### Density and mean nearest-neighbour distance: values for crystals that contain aluminium

For each of 9 crystals that contain aluminium, the table records the density and mean nearest-neighbour distance as calculated with PET-OMat-S in UPET.

```
crystal	structure	density (g/cm³)	mean nearest-neighbour distance (Å)
BaAlCuH6	F-43m	3.6	1.941
AlGaAsP	Fmm2	3.8	2.417
Al4NiCu	P4/mmm	4.1	2.468
Al3InN4	Cm	4.4	1.932
Al2Ga3InAs6	Pm	4.6	2.495
ZrAl	Cmcm	5.0	2.769
AlIn5P6	Immm	5.1	2.659
ZnAlInO4	R3m	5.5	1.967
ScAlIn2O6	R3	5.6	2.007
```

Across the table, the mean nearest-neighbour distance does not follow the density in any evident way. In this table the highest density belongs to ScAlIn2O6 (5.6 g/cm³) and the lowest to BaAlCuH6 (3.6 g/cm³). The 5 crystals that contain indium have a mean density of 5.0 g/cm³, against 4.1 g/cm³ for the others.